### Calculated minimum direct gaps of crystals of three elements

We calculated the minimum direct gaps of 12 crystals of three elements. The method was revPBE, and the program was GPAW 26.7.0. Before these calculations, all structures had been relaxed with PBE. Note one point about the mean atomic mass. It is taken from the formula, not calculated.

```
crystal,mean atomic mass (u),minimum direct gap (eV)
Mg3Zn3P4 (P-43m),39.3,0.83
Y2Si2O7 (C2/m),31.5,5.09
Zn2SeS (P-4m2),60.4,1.60
Mg2CdO3 (P3m1),34.8,1.12
GaCuS2 (I-42d),49.3,0.74
SrCO3 (Pnma),29.5,4.92
GaAlSb2 (R3m),85.1,0.26
SnSiO4 (Cmmm),35.1,1.60
MgSiSb2 (Pna2_1),74.0,0.95
Zn2CdO3 (P3m1),48.5,0.15
SiGeO4 (Cmmm),27.5,2.51
SiCO4 (C2),17.3,6.35
```

Crystals with a larger minimum direct gap mostly have a lower mean atomic mass. There are exceptions. Compare Zn2SeS and Mg3Zn3P4: minimum direct gap 1.60 eV and 0.83 eV, mean atomic mass 60.4 u and 39.3 u. Here the crystal with the larger minimum direct gap has the higher mean atomic mass, against the trend.